# Computed density and formation energy of crystals of three elements

8 crystals of three elements, each with its density and formation energy. The numbers come from my PBE calculations in VASP.

| crystal | density (g/cm³) | formation energy (eV/atom) |
|---|---|---|
| Rb2Ba3Sr3 (R3m) | 2.70 | 0.126 |
| Ca2I2O (Cmmm) | 4.08 | −1.935 |
| Ta4Ge3C (P-43m) | 9.21 | 0.667 |
| NbCr3N4 (P4/mmm) | 6.63 | −0.546 |
| Si7GeC8 (R3m) | 3.54 | −0.183 |
| ZrV2H4 (I4_1/a) | 5.58 | −0.332 |
| VPd4Si (Pmmn) | 9.51 | −0.312 |
| BaCrO2 (P4/mmm) | 5.84 | −2.035 |

Of all entries, VPd4Si has the highest density (9.51 g/cm³) and Rb2Ba3Sr3 the lowest (2.70 g/cm³). The formation energy and the density show no clear connection here. With PBE, calculated volumes usually exceed measured ones slightly, which makes densities slightly too low.